Calculated work function and maximum atomic spin moment for films that contain iron

This table contains calculated values of work function and maximum atomic spin moment for 12 films that contain iron. The calculations used PBEsol and were carried out in SIESTA. Atomic positions and cell parameters were taken from a preceding PBE relaxation.

| crystal | crystal structure | film | work function (eV) | max. spin moment of an atom (μB) |
|---|---|---|---|---|
| MnFeCo2(010) | Immm | 6.1 Å | 4.577 | 3.50 |
| Fe3Pd2Pt(110) | P4/mmm | 5.8 Å | 4.594 | 3.31 |
| FeNi3(100) | I4/mmm | 5.3 Å | 4.559 | 3.09 |
| FeNi(110) | P4/mmm | 10.7 Å | 4.382 | 2.99 |
| Fe3CoNi2(010) | C2/m | 5.4 Å | 4.515 | 2.98 |
| Fe3Co2Ni(110) | P4/mmm | 8.1 Å | 4.679 | 2.95 |
| FeCo(010) | P2_1/m | 8.0 Å | 4.706 | 2.87 |
| Fe2CoNi(110) | Pmmm | 8.2 Å | 4.796 | 2.83 |
| Fe2CoCu(110) | Pmmm | 6.2 Å | 4.814 | 2.79 |
| Fe3Ni2(100) | C2/m | 11.6 Å | 4.438 | 2.75 |
| KFe2As2(101) | I4/mmm | 3.6 Å | 4.034 | 2.38 |
| Fe3Re(0001) | P6_3/mmc | 4.0 Å | 4.900 | 0.93 |

The largest maximum atomic spin moment in the table belongs to MnFeCo2(010) (3.50 μB), the smallest to Fe3Re(0001) (0.93 μB). Maximum atomic spin moment and work function do not follow each other in any evident way here.